Crystals of space group R-3m that contain chlorine: band gap, density and volume per atom

The band gap, density and volume per atom given here for 10 crystals of space group R-3m that contain chlorine are computed values. They come from PBE calculations carried out with VASP. The mean atomic mass is not a calculated result. It follows directly from the chemical formula.

\begin{tabular}{lrrrr}
\hline
crystal & band gap (eV) & density (g/cm³) & mean atomic mass (u) & volume per atom (Å³) \\
\hline
Sn8Sb4BrCl3 & 0.00 & 5.4 & 101.44 & 31.130 \\
In2PCl & 0.00 & 4.8 & 74.02 & 25.736 \\
BaPbCl2F2 & 3.57 & 4.7 & 75.57 & 26.956 \\
Mn2PCl & 0.83 & 4.1 & 44.08 & 17.867 \\
BaSrCl2F2 & 3.88 & 3.5 & 55.64 & 26.659 \\
Li2BrCl & 5.02 & 2.8 & 32.31 & 18.960 \\
Li4ICl3 & 3.24 & 2.8 & 32.63 & 19.638 \\
Na2BrCl & 4.17 & 2.7 & 40.33 & 25.097 \\
K2ICl & 3.73 & 2.6 & 60.14 & 39.002 \\
K2BrCl & 4.46 & 2.3 & 48.39 & 35.036 \\
\hline
\end{tabular}

Sorting by volume per atom roughly sorts the crystals by mean atomic mass as well. Where the volume per atom is larger, the mean atomic mass is usually higher. An example against the trend is K2BrCl. Its volume per atom of 35.036 Å³ exceeds the 25.736 Å³ of In2PCl. Its mean atomic mass of 48.39 u is nonetheless lower than that of In2PCl, which is 74.02 u.

Another exception is found for Li4ICl3 and Mn2PCl. The volume per atom of Li4ICl3 is larger, at 19.638 Å³ compared with 17.867 Å³ for Mn2PCl. Yet the mean atomic mass of Li4ICl3 is lower, at 32.63 u compared with 44.08 u. The series Li2BrCl 18.960 Å³, Na2BrCl 25.097 Å³, K2BrCl 35.036 Å³ differs only in one element, taken from successive rows of one group. Each step down the group raises the volume per atom. Of all crystals listed, K2ICl has the largest volume per atom (39.002 Å³). Mn2PCl has the smallest volume per atom (17.867 Å³).